## A table of effective hole mass, band gap and effective electron mass for crystals of four elements

For this part of the report we calculated the effective hole mass, band gap and effective electron mass of 13 crystals of four elements using PBE in Quantum ESPRESSO 7.5, and the results are collected in the table. Only the mean atomic mass is not a calculated result here. It follows from the formula alone.

```
crystal      structure  hole mass (mₑ)  band gap (eV)  electron mass (mₑ)  mean atomic mass (u)
CaLi2Si2O6         R-3           3.768            3.2                0.52                 18.74
LiSiBO4            I-4           2.329            6.5                0.57                 15.69
MgCdGe2O6           R3           2.306            2.3                0.25                 37.80
BaSr3Cl4F4        I4mm           2.108            5.8                0.60                 51.50
Li5PS4Cl2         Amm2           1.497            2.7                1.24                 22.07
Ca2MgZn2O5         R3m           0.989            1.5                0.31                 31.52
La2YAl3O9         Cmmm           0.864            3.2                0.53                 39.44
La4HfTi3O14       R-3m           0.684            3.0                1.13                 50.08
Al3GaInN5          R3m           0.680            1.2                0.22                 33.55
Y3Al2InN6         P3m1           0.479            1.2                0.19                 43.30
YSc2InN4          P2/m           0.420            0.8                0.29                 43.71
MgPbTeSe           R3m           0.277            0.5                0.22                109.52
Li2Zn2AsP        P-4m2           0.167            1.0                0.10                 41.76
```

The largest effective electron mass we found belongs to Li5PS4Cl2, at 1.24 mₑ. The smallest belongs to Li2Zn2AsP, at 0.10 mₑ. In general, the band gap and the effective electron mass go up together, although not in every case. One case that goes against this is LiSiBO4 compared with Li5PS4Cl2. With a band gap of 6.5 eV against 2.7 eV, LiSiBO4 has the larger band gap, but its effective electron mass of 0.57 mₑ is smaller than the 1.24 mₑ of Li5PS4Cl2. Al3GaInN5 and YSc2InN4 also break the pattern: Al3GaInN5 has the larger band gap (1.2 eV against 0.8 eV), yet its effective electron mass of 0.22 mₑ is smaller than the 0.29 mₑ of YSc2InN4. We split the table into the 3 crystals that contain indium and the others. The mean effective electron mass is 0.23 mₑ for the first group and 0.55 mₑ for the second. We should keep in mind that PBE usually underestimates band gaps compared with measurements.